# Films with (110) faces: band gap and electron affinity

This brief covers 16 films with (110) faces. For each, it gives band gap and electron affinity. The values come from PBEsol calculations run in the unnamed plane-wave code.

| crystal | crystal structure | film | band gap (eV) | electron affinity (eV) |
|---|---|---|---|---|
| LiF(110) | rock salt | 21.3 Å | 6.232 | 0.95 |
| YTaO4(110) | C2/c | 14.2 Å | 3.880 | 1.48 |
| SrCaTe2(110) | P4/mmm | 12.9 Å | 1.647 | 2.93 |
| Si2N2O(110) | Cmc2_1 | 18.8 Å | 3.774 | 2.98 |
| YScInN3(110) | I4mm | 4.7 Å | 0.605 | 3.00 |
| MgZnO2(110) | P4/mmm | 8.5 Å | 1.278 | 3.28 |
| ThGeO4(110) | I4_1/amd | 12.8 Å | 3.463 | 3.63 |
| GeSn4Te5(110) | I4 | 13.9 Å | 0.628 | 3.72 |
| Sr2HfSiO6(110) | Fm-3m | 10.9 Å | 1.433 | 3.73 |
| AlP(110) | zinc blende | 3.9 Å | 2.219 | 3.84 |
| TlBi(110) | zinc blende | 4.8 Å | 0.372 | 3.89 |
| Bi2SeO6(110) | Ccce | 8.0 Å | 2.598 | 4.00 |
| Ba2FeBiO6(110) | Fm-3m | 8.7 Å | 0.294 | 4.43 |
| BeSnP2(110) | I-42d | 5.7 Å | 0.160 | 5.16 |
| NiWO4(110) | P2/c | 3.5 Å | 0.234 | 6.34 |
| BSbO4(110) | I4_1/amd | 4.4 Å | 1.525 | 6.50 |

Sorting by electron affinity roughly reverses the order by band gap. The crystals with a larger electron affinity mostly show a smaller band gap. Bi2SeO6(110) and YScInN3(110) form an exception. Bi2SeO6(110) has a larger electron affinity (4.00 eV against 3.00 eV). Its band gap is larger all the same (2.598 eV against 0.605 eV). The electron affinity spans from 0.95 eV for LiF(110) to 6.50 eV for BSbO4(110). Si2N2O(110) and YScInN3(110) have nearly the same electron affinity: 2.98 eV and 3.00 eV. Their band gaps differ clearly: 3.774 eV and 0.605 eV.